Listed below are 20 point defects in crystals that contain nickel together with their distance to the site's neighbours, change in volume per atom and density of states near the Fermi level. The values come from PBE calculations performed in VASP 6.6.1.

| crystal | crystal structure | defect | mean distance to neighbours (Å) | change in volume (%) | DOS within 0.4 eV of the Fermi level (states/eV per atom) |
|---|---|---|---|---|---|
| NbAl2Ni | I-4m2 | Hg-doped, cell of 36 atoms | 2.818 | 1.164 | 0.811 |
| Ni3W2Si | P6_3/mmc | 25% Nb | 2.812 | 1.616 | 1.060 |
| TiNiSi2 | Pmn2_1 | 12.5% Hf | 2.794 | 1.252 | 0.400 |
| TaFeNiPt | P4mm | 25% Pd | 2.778 | -0.108 | 0.970 |
| TiAlCoNi | P4mm | 25% W | 2.760 | -1.699 | 0.807 |
| NiSb2 | Pnnm | Bi-doped, cell of 24 atoms | 2.751 | 0.843 | 0.458 |
| Co3Ni2Pt2 | I4/mmm | 25% Ag | 2.685 | 0.811 | 1.300 |
| LaNi2 | cubic Laves | Pt-doped, cell of 24 atoms | 2.668 | 1.544 | 0.699 |
| Al3Ni | R-3m | 8.33% Cd | 2.666 | 2.924 | 0.368 |
| Fe3Ni3Pt2 | P-4m2 | 8.33% Ga | 2.650 | 0.436 | 0.948 |
| Fe2NiPt | Cmmm | 25% Co | 2.616 | -0.037 | 0.842 |
| NiSi | Pmmn | 6.25% Zn, +0.75% biaxial strain in the (001) plane | 2.559 | 0.619 | 0.355 |
| AlNi | P4/mmm | Fe-doped, −1% biaxial strain in the (001) plane, cell of 32 atoms | 2.488 | -0.123 | 0.469 |
| Ni3PtSi4 | Pm | 16.7% Co, −1.2% biaxial strain in the (010) plane | 2.478 | -0.601 | 0.285 |
| Ni2Ge | Pnma | 12.5% Si | 2.448 | -1.034 | 0.487 |
| CoNi2RuSi8 | P2/m | Cu-doped, cell of 24 atoms | 2.426 | 1.366 | 0.277 |
| CoNi2Si6 | P-3m1 | 12.5% Cu | 2.404 | 1.139 | 0.242 |
| Ti3NiCu2S8 | R-3m | Pd-doped, cell of 28 atoms | 2.347 | 0.793 | 0.430 |
| MnNiGe | P6_3/mmc | 16.7% Al, −2% biaxial strain in the (0001) plane | 2.322 | -0.391 | 0.668 |
| NiB | Cmcm | 12.5% Cu | 2.218 | 1.456 | 0.361 |

In this set of crystals, the distance to the site's neighbours shows no clear dependence on the change in volume per atom. The change in volume per atom is largest for Al3Ni with 8.33% Cd and smallest for TiAlCoNi with 25% W, with values of 2.924 % and -1.699 % respectively.